Computed change in volume per atom, distance to the site's neighbours and maximum gap near the Fermi level across point defects in crystals that contain oxygen

We ran PBEsol calculations in the unnamed plane-wave code for 8 point defects in crystals that contain oxygen, and the table shows the resulting change in volume per atom, distance to the site's neighbours and maximum gap near the Fermi level.

| crystal | crystal structure | defect | change in volume (%) | mean distance to neighbours (Å) | max. gap near the Fermi level (eV) |
|---|---|---|---|---|---|
| LuVO4 | I4_1/a | 6.25% Se | 6.3 | 2.2488 | 1.1 |
| SrSc2O4 | Cmcm | Y-doped, cell of 42 atoms | -1.4 | 2.3540 | 2.6 |
| GeO2 | rutile | 25% Pb | 12.2 | 2.1072 | 0.4 |
| ScNbGe2O8 | I-4 | Sb-doped, cell of 24 atoms | 4.9 | 2.0666 | 1.7 |
| WO3 | P4/ncc | Lu-doped, cell of 32 atoms | 6.5 | 2.1021 | 0.3 |
| PbTiO3 | P4mm | 16.7% P, +2% biaxial strain in the (001) plane | 23.3 | 2.3668 | 0.6 |
| SrSiO3 | C2/c | H-doped, cell of 30 atoms | 1.8 | 1.5189 | 4.7 |
| Ba2LaTaO6 | R-3 | 4.17% F | 0.4 | 2.2348 | 3.7 |

Crystals with a larger maximum gap near the Fermi level tend to have a smaller change in volume per atom, though not in every case. One exception is PbTiO3 with 16.7% P. Its maximum gap near the Fermi level is larger than that of Lu-doped WO3 (0.6 eV against 0.3 eV), yet its change in volume per atom is larger (23.3 % against 6.5 %). H-doped SrSiO3 and Y-doped SrSc2O4 also go against the tendency: H-doped SrSiO3 has the larger maximum gap near the Fermi level of the two (4.7 eV against 2.6 eV), yet its change in volume per atom is larger (1.8 % against -1.4 %). If you sort by change in volume per atom, PbTiO3 with 16.7% P comes out on top with 23.3 %, while Y-doped SrSc2O4 sits at the bottom with -1.4 %.